**Formation energy, density and net spin moment per atom for a set of crystals of space group P4/nmm**

Calculated formation energy, density and net spin moment per atom are given for 9 crystals of space group P4/nmm. The calculations used PBE and were run in VASP.

| crystal | formation energy (eV/atom) | density (g/cm³) | net moment per atom (μB) |
|---|---|---|---|
| Ta4Co2WMo | −0.11 | 14.7 | 0.3 |
| TaMnP | −0.73 | 11.1 | 0.5 |
| CeRh2As2 | −0.92 | 9.0 | 0.1 |
| TiMn2Co4Sb | −0.20 | 8.2 | 1.4 |
| MnFeSb | 0.05 | 8.0 | 0.0 |
| Ti2CoCu | −0.14 | 6.5 | 0.3 |
| MnAlSn | −0.08 | 6.3 | 0.7 |
| CeAsS | −1.56 | 6.2 | 0.2 |
| FeBrCl | −0.19 | 4.3 | 1.3 |

The highest formation energy in the table belongs to MnFeSb (0.05 eV/atom), the lowest to CeAsS (−1.56 eV/atom). No clear relation between the net spin moment per atom and the formation energy is apparent in this table. With PBE, calculated volumes are typically slightly too large, and the densities correspondingly slightly too low.